Calculated density, band gap and mean nearest-neighbour distance of crystals that contain oxygen

The entries in the table are the density, band gap and mean nearest-neighbour distance of 12 crystals that contain oxygen, computed with optB88-vdW in CP2K 2026.2. No calculation enters the mean atomic mass. It follows from the formula of each crystal.

| crystal | structure | density (g/cm³) | band gap (eV) | mean atomic mass (u) | mean nearest-neighbour distance (Å) |
|---|---|---|---|---|---|
| SrZrO3 | I4/mcm | 5.300 | 3.64 | 45.4 | 2.21 |
| Mg5ZnO6 | Cmmm | 4.008 | 2.68 | 23.6 | 2.12 |
| CaMgC2O6 | R-3 | 2.809 | 5.21 | 18.4 | 1.49 |
| KLaTi2O6 | P4/mmm | 5.068 | 1.79 | 37.0 | 2.12 |
| LaAlO3 | cubic perovskite | 6.418 | 3.35 | 42.8 | 2.06 |
| NaLaPb2O6 | P4/mmm | 7.257 | 0.00 | 67.2 | 2.30 |
| ZnPbO3 | R-3 | 8.232 | 0.00 | 64.1 | 2.09 |
| Al2O3 | R3m | 3.673 | 4.27 | 20.4 | 1.88 |
| HfTiO4 | R-3m | 8.019 | 1.55 | 48.4 | 2.10 |
| TiGeO3 | P4mm | 4.322 | 1.82 | 33.7 | 1.93 |
| HfTi3O8 | C222 | 5.117 | 2.21 | 37.5 | 1.95 |
| Rb2O | antifluorite | 3.982 | 1.53 | 62.3 | 2.94 |

As a rule, though not always, a crystal with a larger band gap has a lower mean atomic mass. The trend does not hold for SrZrO3 and TiGeO3. With 3.64 eV, SrZrO3 has the larger band gap (against 1.82 eV for TiGeO3), but its mean atomic mass is higher: 45.4 u against 33.7 u. One more exception involves LaAlO3 and KLaTi2O6. If we compare the two, the band gap of LaAlO3 is larger, 3.35 eV against 1.79 eV. Its mean atomic mass, however, is higher: 42.8 u for LaAlO3 and 37.0 u for KLaTi2O6.